Calculated values of minimum direct gap and effective electron mass for 6 crystals of four elements follow. Method: PBE, program: CP2K. All geometries come from a prior relaxation with r2SCAN+D3(BJ). The mean atomic mass is derived from the composition alone, not from the calculations.

| crystal | structure | minimum direct gap (eV) | mean atomic mass (u) | electron mass (mₑ) |
|---|---|---|---|---|
| CdMoTeO6 | P-42_1m | 3.29 | 48 | 1.536 |
| NaZr2HO5 | Cm | 3.27 | 32 | 1.304 |
| NaHf2HO5 | Cm | 3.01 | 51 | 0.622 |
| HfSn2SeS5 | P3m1 | 1.30 | 73 | 0.494 |
| ZrSn2SeS5 | P3m1 | 1.21 | 63 | 0.610 |
| WMoTe2Se2 | P-6m2 | 0.38 | 115 | 0.648 |

Where the mean atomic mass is higher, the minimum direct gap is usually smaller. The trend breaks for CdMoTeO6 and NaZr2HO5. Although the mean atomic mass of CdMoTeO6 is higher, at 48 u against 32 u, its minimum direct gap of 3.29 eV is larger than the 3.27 eV of NaZr2HO5. Of all entries, CdMoTeO6 reaches the largest minimum direct gap (3.29 eV), while WMoTe2Se2 has the smallest (0.38 eV).

These results say nothing about whether each crystal can be made. Some exist only on paper so far.